For 8 crystals of space group P4/mmm that contain gold, the c-axis phonon-limited resistivity at 300 K and density of states near the Fermi level were calculated with r2SCAN. The calculations were done in the unnamed plane-wave code. The table shows the results.

| crystal | c-axis phonon-limited resistivity at 300 K (μΩ cm) | DOS within 0.2 eV of the Fermi level (states/eV per atom) |
|---|---|---|
| Al3AuRu2 | 8 | 0.21 |
| In4AuPd | 7 | 0.31 |
| In4CuAu | 7 | 0.32 |
| In4AgAu | 9 | 0.36 |
| In4NiAu | 8 | 0.36 |
| NiAuSn4 | 15 | 0.38 |
| TaAu3 | 18 | 0.51 |
| InNiAu2 | 24 | 0.53 |

The columns for density of states near the Fermi level and c-axis phonon-limited resistivity at 300 K show a trend. The c-axis phonon-limited resistivity at 300 K mostly increases as the density of states near the Fermi level increases. Comparing In4CuAu and Al3AuRu2 shows an exception. The density of states near the Fermi level is higher for In4CuAu (0.32 states/eV per atom) than for Al3AuRu2 (0.21 states/eV per atom). The c-axis phonon-limited resistivity at 300 K, however, is lower for In4CuAu (7 μΩ cm) than for Al3AuRu2 (8 μΩ cm). The table spans values of the density of states near the Fermi level from 0.21 states/eV per atom to 0.53 states/eV per atom. The top value is found for InNiAu2. The bottom value is found for Al3AuRu2.